This table holds band gaps for 8 crystals of space group R32. The values come from HSE06 calculations run in the unnamed code. The geometries were taken from an earlier relaxation with PBE. Unlike the other columns, the mean atomic mass comes from the formula and was not calculated.

| crystal | mean atomic mass (u) | band gap (eV) |
|---|---|---|
| TiAl2BiO6 | 40.68 | 0.0 |
| SrTi2SnO6 | 39.81 | 2.3 |
| LaAl2BiO6 | 49.78 | 3.8 |
| ScInO3 | 41.55 | 4.3 |
| NaLiTa2O6 | 48.78 | 4.4 |
| LaScAl2O6 | 33.38 | 5.5 |
| ScAlO3 | 23.99 | 6.3 |
| LaLuAl2O6 | 46.38 | 6.6 |

No crystal here exceeds the band gap of LaLuAl2O6, which is 6.6 eV, and none falls below that of TiAl2BiO6, which is 0.0 eV. For these crystals, the mean atomic mass and the band gap show no evident connection. For the 3 crystals that contain scandium, the mean band gap is 5.4 eV. For all other crystals it is 3.4 eV.